We calculated the Young's modulus, bulk modulus and volume per atom of 7 crystals of space group Fm-3m. The method was EAM, and the program was LAMMPS. The column for mean atomic mass needs no calculation. The formula of each crystal determines it.

```
crystal	Young's modulus (GPa)	bulk modulus (GPa)	volume per atom (Å³)	mean atomic mass (u)
Ag3Pb	35	90.2	20.265	132.70
Ag3W	108	142.3	17.224	126.86
Al7Pt	114	102.2	15.710	47.99
AlPd7	126	172.6	14.932	96.49
Ti6AgAu	80	102.8	18.021	74.01
FeW3	323	253.3	14.881	151.84
Cu6AuPd	75	112.6	12.917	85.58
```

Of all crystals listed, FeW3 has the highest bulk modulus (253.3 GPa). Ag3Pb has the lowest bulk modulus (90.2 GPa). Sorting by bulk modulus roughly sorts the crystals by Young's modulus as well. Where the bulk modulus is higher, the Young's modulus is usually higher. Compare Cu6AuPd with Al7Pt. The bulk modulus is 112.6 GPa for Cu6AuPd and 102.2 GPa for Al7Pt. The Young's modulus, however, is 75 GPa for Cu6AuPd and 114 GPa for Al7Pt, so that of Cu6AuPd is lower. The mean bulk modulus is 111.8 GPa for the 3 crystals that contain silver. It is 160.2 GPa for all other crystals listed.